**Results for crystals of space group C222: density, density of states near the Fermi level and volume per atom**

The table lists density, density of states near the Fermi level and volume per atom for 12 crystals of space group C222, calculated with PBEsol in Quantum ESPRESSO 7.5. Unlike the other columns, the mean atomic mass does not come from the calculations but from the formula.

```
crystal    mean atomic mass (u)  density (g/cm³)  DOS within 0.2 eV of the Fermi level (states/eV per atom)  volume per atom (Å³)
NbV2Si6                   40.37             5.10                                                      0.485                  13.1
Ta2CrSi6                  64.71             7.96                                                      0.393                  13.5
TiNb2Si6                  44.69             5.23                                                      0.253                  14.2
Ta3Si4Ge2                 88.94             9.99                                                      0.369                  14.8
Nb2CrSi6                  45.15             5.54                                                      0.415                  13.5
Ta2WSi6                   79.36             9.44                                                      0.288                  14.0
TiMo2Si6                  45.36             5.62                                                      0.389                  13.4
Ta2NbSi6                  69.26             8.04                                                      0.373                  14.3
Ta2MoSi6                  69.60             8.28                                                      0.309                  14.0
Ti2CrSi6                  35.14             4.47                                                      0.355                  13.1
Ti2TaSi6                  49.47             5.88                                                      0.299                  14.0
Ti2MoSi6                  40.02             4.90                                                      0.288                  13.6
```

Density and mean atomic mass place the crystals in the same order, with no exceptions.